# Calculated volume per atom and band gap of crystals that contain selenium

The following table covers 8 crystals that contain selenium. The volume per atom and band gap given there were calculated in VASP with r2SCAN.

| crystal | structure | volume per atom (Å³) | band gap (eV) |
|---|---|---|---|
| Be4TeSe7 | F-43m | 23.98 | 0.0 |
| MgZn2Te2Se | P3m1 | 28.05 | 1.1 |
| LaYSe2 | P4/mmm | 26.27 | 0.0 |
| Cd4TeSeS2 | C2/m | 23.02 | 0.0 |
| Nb2Mo2Se3S3 | Pm | 18.69 | 0.0 |
| Lu2Se3 | R-3c | 27.14 | 2.4 |
| Cd3Hg2Te4Se | I-4m2 | 34.03 | 0.3 |
| GaSe | I4/mmm | 20.43 | 0.0 |

There is a general tendency for the band gap to be larger where the volume per atom is larger. An exception can be seen in Cd3Hg2Te4Se, whose volume per atom (34.03 Å³) is larger than that of Lu2Se3 (27.14 Å³), while its band gap (0.3 eV) is smaller than that of Lu2Se3 (2.4 eV). Averaged over the 4 crystals that contain tellurium, the volume per atom is 27.27 Å³. For the remaining crystals it is 23.13 Å³.

Calculations of this kind do not show whether all of these crystals can actually be made, and some of them exist only on paper.